The table lists change in volume per atom, distance to the site's neighbours and maximum gap near the Fermi level for 7 point defects in crystals that contain phosphorus, calculated with r2SCAN in the unnamed code.

| crystal | crystal structure | defect | change in volume (%) | mean distance to neighbours (Å) | max. gap near the Fermi level (eV) |
|---|---|---|---|---|---|
| AlP | zinc blende | B-doped, cell of 54 atoms | −1.78 | 2.0911 | 1.86 |
| GaIn2AsP2 | Cm | Pb-doped, cell of 36 atoms | 1.38 | 2.7221 | 0.38 |
| ZnSiP2 | I-42d | Sb-doped, cell of 32 atoms | 2.77 | 2.5566 | 1.11 |
| InP | zinc blende | Lu-doped, cell of 32 atoms | 0.87 | 2.6359 | 1.23 |
| KInP2S7 | C2 | Si-doped, cell of 33 atoms | 0.47 | 2.1290 | 2.41 |
| Ga2AsP | Cm | Ge-doped, +2% biaxial strain in the (010) plane, cell of 32 atoms | 0.29 | 2.4812 | 0.95 |
| Ga7InP8 | I-4m2 | As-doped, cell of 32 atoms | 0.71 | 2.4470 | 1.71 |

In most pairs of crystals, the one with the larger maximum gap near the Fermi level has the smaller distance to the site's neighbours. Lu-doped InP and Ge-doped Ga2AsP go against this tendency. Lu-doped InP has the larger maximum gap near the Fermi level (1.23 eV against 0.95 eV), yet its distance to the site's neighbours is larger: 2.6359 Å against 2.4812 Å.